Computed defect formation energy and maximum gap near the Fermi level of point defects in crystals that contain phosphorus

PBE calculations in Quantum ESPRESSO 7.5 gave the defect formation energy and maximum gap near the Fermi level listed here for 11 point defects in crystals that contain phosphorus.

```
crystal,crystal structure,defect,defect formation energy (eV),max. gap near the Fermi level (eV)
Y3ZnTlP4,P-43m,"Y vacancy, cell of 35 atoms",6.3,0.846
Al6GaAs6P,Imm2,"Al vacancy (site 3 of 6), cell of 27 atoms",3.8,0.893
LiPS3,C2/m,"P-on-Li antisite, cell of 30 atoms",3.6,0.899
Al2Ga5As5P2,R3m,"As vacancy (site 4 of 5), cell of 41 atoms",3.0,0.366
GaP,R-3m,"Ga interstitial, cell of 29 atoms",2.7,0.610
GaInAsP,R3m,"In-on-As antisite, −0.75% biaxial strain in the (0001) plane, cell of 28 atoms",2.4,0.359
B4PN3,P-43m,"P-on-N antisite, cell of 64 atoms",2.4,1.465
AlGaInP3,Imm2,"In-on-Ga antisite, cell of 30 atoms",0.4,1.443
Ga2AsP,P-4m2,"As-on-P antisite, cell of 32 atoms",0.1,0.780
Ga3InAsP3,P3m1,"P-on-As antisite, cell of 32 atoms",-0.1,0.607
AlGa2In3P6,P3m1,"Ga-on-In antisite (site 3 of 3), cell of 36 atoms",-0.5,0.730
```

Sorting by maximum gap near the Fermi level gave no clear order in defect formation energy. Of the crystals listed, the Y vacancy in Y3ZnTlP4 had the highest defect formation energy, 6.3 eV, and the Ga-on-In antisite in AlGa2In3P6 the lowest defect formation energy, -0.5 eV. Defect energies are for neutral defects, with atoms taken from or given to the pure elements.